### Crystals that contain boron compared by net spin moment per atom and volume per atom

The net spin moment per atom and volume per atom of 8 crystals that contain boron were calculated with PBE+U, using VASP 6.6.1, and are collected in the table. The mean atomic mass is not a calculated result. It follows from the formula.

```
crystal,structure,mean atomic mass (u),net moment per atom (μB),volume per atom (Å³)
Gd2GaOs2B2,C2/c,112,2.05,16.39
FeB4O7,Cmcm,18,0.00,7.93
Eu2WB2,P4_2/mnm,102,2.89,20.88
NiB2O4F,P3_2,20,0.19,10.12
CoGeB2O6,R-3,25,0.30,9.04
KFeBO3,P2_12_12_1,26,0.00,14.48
RbVB2O6,Pmn2_1,25,0.00,14.44
Mn2CoB2O6,Pnnm,26,0.00,10.52
```

The extremes of volume per atom are Eu2WB2 with 20.88 Å³ and FeB4O7 with 7.93 Å³. There is a general tendency for the volume per atom to increase with the mean atomic mass. Gd2GaOs2B2 and Eu2WB2 go against this: Gd2GaOs2B2 has the higher mean atomic mass (112 u against 102 u), yet its volume per atom is smaller (16.39 Å³ against 20.88 Å³).